Calculated mean nearest-neighbour distance, surface energy and density of states near the Fermi level for films with (110) faces that contain molybdenum

Listed below are 9 films with (110) faces that contain molybdenum. Their mean nearest-neighbour distance, surface energy and density of states near the Fermi level were calculated in the unnamed code with r2SCAN.

| crystal | crystal structure | film | mean nearest-neighbour distance (Å) | surface energy (J/m²) | DOS within 0.2 eV of the Fermi level (states/eV per atom) |
|---|---|---|---|---|---|
| TaNb4Mo5(110) | P4/mmm | 6.8 Å | 2.744 | 2.882 | 1.113 |
| TiTa4Mo5(110) | P4/mmm | 9.0 Å | 2.706 | 2.719 | 0.888 |
| Mo(110) | bcc | 19.9 Å | 2.691 | 2.999 | 0.652 |
| Nb2Mo3(110) | C2/m | 12.7 Å | 2.678 | 3.067 | 0.739 |
| Ta5CoMo4(110) | P4/mmm | 9.0 Å | 2.658 | 2.762 | 0.800 |
| MoAs2(110) | C2/m | 12.1 Å | 2.533 | 1.122 | 0.553 |
| TaMoN(110) | P4/nmm | 10.8 Å | 2.155 | 2.534 | 0.354 |
| WMoN2(110) | Pmm2 | 5.0 Å | 2.065 | 1.920 | 0.512 |
| MoB4(110) | Immm | 7.6 Å | 1.822 | 2.100 | 0.253 |

Nb2Mo3(110) has the highest surface energy (3.067 J/m²), and MoAs2(110) has the lowest surface energy (1.122 J/m²). Mean nearest-neighbour distance and surface energy tend to rise together in this table. For TaNb4Mo5(110) the mean nearest-neighbour distance is larger than for Nb2Mo3(110) (2.744 Å, 2.678 Å), but the surface energy is lower (2.882 J/m², 3.067 J/m²).